Volumes per atom of crystals of three elements

Let's look at 14 crystals of three elements. We use UPET with PET-OMat-S+D3(BJ) to calculate their volumes per atom, and the table sums them up. The formula alone fixes the mean atomic mass, so that column needs no calculation.

| crystal | mean atomic mass (u) | volume per atom (Å³) |
|---|---|---|
| AlB5N6 (P-6m2) | 13.8 | 10.50 |
| MgSiO3 (C2/c) | 20.1 | 10.86 |
| Sc3InN4 (P-43m) | 38.2 | 14.65 |
| Zn2NCl (R3m) | 45.1 | 16.58 |
| NbInO4 (P2/c) | 45.3 | 12.41 |
| Zr3HfO8 (Amm2) | 48.3 | 11.24 |
| HfGe2N4 (spinel) | 54.3 | 11.24 |
| Y3InN4 (Cmmm) | 54.7 | 14.02 |
| GaIn2N3 (P-3m1) | 56.9 | 11.68 |
| CdZnS2 (P-4m2) | 60.5 | 22.16 |
| Sn2SeS3 (Pmn2_1) | 68.8 | 23.54 |
| Ga4TeSe3 (Cm) | 80.4 | 25.91 |
| ZnCdSe2 (R3m) | 83.9 | 25.59 |
| Zn3Te2Se (P3m1) | 88.4 | 26.34 |

Of all these crystals, AlB5N6 shows the smallest volume per atom at 10.50 Å³, while Zn3Te2Se reaches 26.34 Å³, the largest volume per atom here. If we compare any two crystals, the one with the higher mean atomic mass most often has the larger volume per atom as well. Take HfGe2N4 and Sc3InN4. The mean atomic mass of HfGe2N4 is higher, 54.3 u against 38.2 u, but its volume per atom, 11.24 Å³, is smaller than that of Sc3InN4, 14.65 Å³. Group the 4 crystals that contain selenium together, and their mean volume per atom comes to 25.34 Å³. The rest come to 13.53 Å³.